## Computed values for crystals of three elements: elastic constant C44, shear modulus and volume per atom

With PBE in the unnamed plane-wave code, the elastic constant C44, shear modulus and volume per atom were calculated for 12 crystals of three elements. The results are listed in the table.

```
crystal                   C44 (GPa)  shear modulus (GPa)  volume per atom (Å³)
AgHF2 (R-3m)                    3.9                  5.0                 14.99
MnPtF6 (R-3)                   34.2                 21.3                 14.56
MgZn2Se3 (P3m1)                18.3                 22.1                 24.66
Y3ScHg4 (Im-3m)                37.5                 27.0                 24.97
Mg6Si2B (P-62m)                37.9                 41.6                 17.82
TiCo2Hg (Heusler)              70.4                 48.5                 13.91
AgSbO3 (Fd-3m)                 67.3                 61.2                 14.18
TiPtSi (half-Heusler)          89.9                 68.3                 17.11
YFeO3 (cubic perovskite)       62.4                 70.7                 10.71
AlInO3 (R3c)                   83.5                 94.1                 10.54
Sc3In2N5 (R-3m)                84.9                108.5                 12.09
TiTaN2 (R-3m)                 207.7                162.2                 10.20
```

Crystals with a higher shear modulus mostly have a smaller volume per atom. This is a tendency, not a strict rule. One exception is Y3ScHg4 compared with AgHF2: Y3ScHg4 has the higher shear modulus of the two (27.0 GPa against 5.0 GPa), yet its volume per atom is larger (24.97 Å³ against 14.99 Å³). Of all entries, the volume per atom of Y3ScHg4 is largest (24.97 Å³). That of TiTaN2 is smallest (10.20 Å³). If only the 3 crystals that contain oxygen are taken, the mean volume per atom is 11.81 Å³. For the others, the mean is 16.70 Å³.